Crystals of three elements and their calculated maximum atomic spin moments

The table below lists the maximum atomic spin moments of 19 crystals of three elements, as calculated with r2SCAN in VASP. A prior relaxation with PBE provided the crystal structures on which these calculations are based. While the other values are calculated, the mean atomic mass is simply obtained from the chemical formula.

```
crystal   structure  mean atomic mass (u)  max. spin moment of an atom (μB)
TiMnO3          R-3                 30.16                             4.457
Mn3Co2Ni      P-3m1                 56.90                             3.393
CrAgSe2        R-3m                 79.45                             3.197
MgMn6Sn6     P6/mmm                 82.01                             3.169
VMnO4          Cmmm                 28.31                             3.090
Fe9CoPt2     P4/mmm                 79.31                             3.051
Fe5CuSe6        R-3                 68.05                             3.000
Fe4PdRu        Cmme                 71.81                             2.972
ZrCr3N4        Cmmm                 37.91                             2.853
Cr2CuO4      spinel                 33.08                             2.786
Fe2BSb         P2_1                 61.06                             2.636
Ti2CrN3       P-3m1                 31.63                             2.605
SrZrFe4       F-43m                 67.04                             2.547
Co2Ni4Pt       R-3m                 78.25                             1.987
CoCuRu         Imm2                 74.52                             1.915
CoNi3W8       Pm-3m                142.14                             1.446
PdRu4Si       P-6m2                 89.80                             1.084
HfVO4        I4_1md                 48.90                             1.041
TiVO4            Pc                 27.13                             1.040
```

Among all entries, TiMnO3 shows the largest maximum atomic spin moment and TiVO4 the smallest maximum atomic spin moment, with values of 4.457 μB and 1.040 μB respectively. In this table, maximum atomic spin moment and mean atomic mass show no clear relation to each other. Although the maximum atomic spin moment of VMnO4 (3.090 μB) is close to that of Fe9CoPt2 (3.051 μB), their mean atomic mass differs clearly, at 28.31 u against 79.31 u.